Below are the elastic constant C44, mean nearest-neighbour distance, elastic constant C11 and elastic constant C12 of 11 crystals of two elements. All values come from calculations with PET-OMat-S in UPET.

<table>
<tr><th>crystal</th><th>structure</th><th>C44 (GPa)</th><th>mean nearest-neighbour distance (Å)</th><th>C11 (GPa)</th><th>C12 (GPa)</th></tr>
<tr><td>Ni3Pd</td><td>P4/mmm</td><td>114.14</td><td>2.50</td><td>303.16</td><td>111.98</td></tr>
<tr><td>BaB6</td><td>Pm-3m</td><td>99.57</td><td>1.95</td><td>364.69</td><td>7.85</td></tr>
<tr><td>Ti2N</td><td>P-31m</td><td>96.75</td><td>2.09</td><td>333.60</td><td>117.75</td></tr>
<tr><td>Al3Mo</td><td>I4/mmm</td><td>84.29</td><td>2.69</td><td>128.12</td><td>177.77</td></tr>
<tr><td>Zr8N5</td><td>P-4m2</td><td>80.13</td><td>2.24</td><td>305.86</td><td>119.23</td></tr>
<tr><td>V3Zn</td><td>Cu3Au type</td><td>75.18</td><td>2.68</td><td>141.52</td><td>163.30</td></tr>
<tr><td>Ti3Sn</td><td>Cu3Au type</td><td>64.37</td><td>2.94</td><td>101.95</td><td>91.15</td></tr>
<tr><td>NiHg</td><td>P4/mmm</td><td>59.22</td><td>2.73</td><td>116.60</td><td>124.88</td></tr>
<tr><td>MnCd2</td><td>P4/mmm</td><td>29.33</td><td>2.80</td><td>84.53</td><td>7.03</td></tr>
<tr><td>CaAg</td><td>CsCl type</td><td>17.54</td><td>3.22</td><td>49.64</td><td>29.59</td></tr>
<tr><td>Al3Rh</td><td>P-6m2</td><td>2.89</td><td>2.61</td><td>152.16</td><td>83.93</td></tr>
</table>

Of the crystals in the table, CaAg has the largest mean nearest-neighbour distance (3.22 Å) and BaB6 has the smallest mean nearest-neighbour distance (1.95 Å). Crystals with a larger mean nearest-neighbour distance tend to have a lower elastic constant C11, though not without exception. An exception can be seen in Ti3Sn and MnCd2. With a mean nearest-neighbour distance of 2.94 Å against 2.80 Å, Ti3Sn has the larger mean nearest-neighbour distance, and still its elastic constant C11 is higher: 101.95 GPa against 84.53 GPa for MnCd2.